Calculated density, elastic constant C13 and elastic constant C33 for crystals of space group P-3m1

For 20 crystals of space group P-3m1, the table gives the density, elastic constant C13 and elastic constant C33 as calculated with SevenNet-0 using SevenNet 0.13.0.

| crystal | density (g/cm³) | C13 (GPa) | C33 (GPa) |
|---|---|---|---|
| Cu2Pt3 | 15.26 | 132.96 | 254 |
| HfTa2C3 | 13.70 | 231.71 | 427 |
| CuAu5Sn6 | 10.57 | 61.64 | 92 |
| Hf2TiC3 | 10.32 | 167.95 | 383 |
| Nb2CrWN4 | 9.48 | 197.06 | 494 |
| In8Cu5Au3 | 9.19 | 56.39 | 115 |
| V2CrWN4 | 8.94 | 134.58 | 581 |
| Al2Cu9Ru | 8.02 | 83.50 | 195 |
| CoNi2Sn6 | 7.96 | 73.15 | 105 |
| Nb4CN3 | 7.77 | 235.57 | 480 |
| LaAl2Pb2 | 7.02 | 32.04 | 68 |
| LaLuAl2O6 | 6.15 | 146.26 | 269 |
| GaInCu2O4 | 6.10 | 107.64 | 381 |
| Ti4Fe2CN | 5.68 | 96.85 | 225 |
| YbYAl2O6 | 5.66 | 122.54 | 249 |
| ScGa2InO6 | 5.63 | 123.77 | 247 |
| Ba2TiNbSe6 | 5.52 | 20.94 | 62 |
| ZnCu2SiO4 | 5.41 | 114.32 | 426 |
| LaSc2AlO6 | 4.38 | 112.71 | 220 |
| Sc3C2Br | 4.22 | 40.81 | 165 |

Crystals with a higher elastic constant C33 tend to have a higher elastic constant C13, though not in every case. GaInCu2O4 runs against this: its elastic constant C33 is higher than that of ScGa2InO6 (381 GPa against 247 GPa), yet its elastic constant C13 is lower (107.64 GPa against 123.77 GPa). At 235.57 GPa, the elastic constant C13 of Nb4CN3 is the highest in the table. That of Ba2TiNbSe6, at 20.94 GPa, is the lowest. Averaged over the 4 crystals that contain nitrogen, the elastic constant C13 is 166.01 GPa, against 101.77 GPa for the rest.